The following table presents the density, minimum optical phonon frequency and Young's modulus of 10 crystals of four elements, as calculated with PBE using VASP. The mean atomic mass given in the table is not a result of the calculations. It follows directly from the chemical formula.

\begin{tabular}{lrrrrr}
\hline
crystal & structure & density (g/cm³) & min. optical phonon at Γ (cm⁻¹) & mean atomic mass (u) & Young's modulus (GPa) \\
\hline
BaZrAg2Te4 & Cmm2 & 5.5 & 21.54 & 119.34 & 22 \\
Bi4PClO4 & C2/m & 8.2 & -30.17 & 96.63 & 78 \\
In5SbAsP3 & R3m & 5.0 & 26.23 & 86.37 & 42 \\
Mg2Cd2TeSe3 & P3m1 & 4.4 & 30.30 & 79.74 & 38 \\
Sr2HfPbO6 & P4/mmm & 7.3 & -82.67 & 65.69 & 191 \\
Rb2Na2PBr & P4mm & 2.7 & 43.62 & 54.63 & 19 \\
TiAl5CoW & P4/mmm & 6.0 & 70.70 & 53.19 & 177 \\
GaInCu2O4 & P-3m1 & 6.1 & 47.36 & 46.95 & 113 \\
MgZn2CdO4 & Amm2 & 4.9 & 54.57 & 41.43 & 80 \\
Sc2Al3In3N8 & Cmm2 & 4.8 & 97.04 & 39.21 & 160 \\
\hline
\end{tabular}

A higher minimum optical phonon frequency is, for the most part, accompanied by a lower mean atomic mass. A counterexample is provided by BaZrAg2Te4 and Sr2HfPbO6. With a minimum optical phonon frequency of 21.54 cm⁻¹, BaZrAg2Te4 exceeds the -82.67 cm⁻¹ of Sr2HfPbO6 in this respect, yet its mean atomic mass is higher: 119.34 u, as opposed to 65.69 u for Sr2HfPbO6. The 4 crystals that contain oxygen have a mean minimum optical phonon frequency of -2.73 cm⁻¹, while the remaining crystals have a mean of 48.24 cm⁻¹. Among the crystals in the table, Sc2Al3In3N8 has the highest minimum optical phonon frequency, at 97.04 cm⁻¹, and Sr2HfPbO6 has the lowest minimum optical phonon frequency, at -82.67 cm⁻¹. Any negative number among the tabulated phonon frequencies corresponds to an imaginary mode. A structure with such a mode is not stable in the form shown.